# Band gap, formation energy and lattice parameter a of crystals of space group F-43m that contain tin

For 8 crystals of space group F-43m that contain tin, the band gap, formation energy and lattice parameter a were calculated at the LAK level using VASP. The results are collected in the following table.

| crystal | band gap (eV) | formation energy (eV/atom) | a (Å) |
|---|---|---|---|
| GeSnO4 | 2.9 | −1.580 | 8.419 |
| BaSrZrSnO6 | 5.1 | −3.121 | 8.328 |
| BaSrHfSnO6 | 5.0 | −3.170 | 8.281 |
| SnSiO4 | 3.7 | −2.226 | 8.129 |
| Li2AuSn | 0.0 | −0.459 | 6.572 |
| Fe2PtSn | 0.0 | −0.059 | 6.303 |
| Fe2RuSn | 0.0 | 0.059 | 6.235 |
| Fe2NiSn | 0.0 | 0.102 | 6.103 |

A higher formation energy mostly goes with a smaller band gap in this table. Compare BaSrZrSnO6 and BaSrHfSnO6: the formation energy is −3.121 eV/atom for BaSrZrSnO6 and −3.170 eV/atom for BaSrHfSnO6, so BaSrZrSnO6 has the higher formation energy. Its band gap, however, is larger: 5.1 eV against 5.0 eV. Of the crystals in the table, 4 contain oxygen. Their mean band gap is 4.2 eV, against 0.0 eV for the others.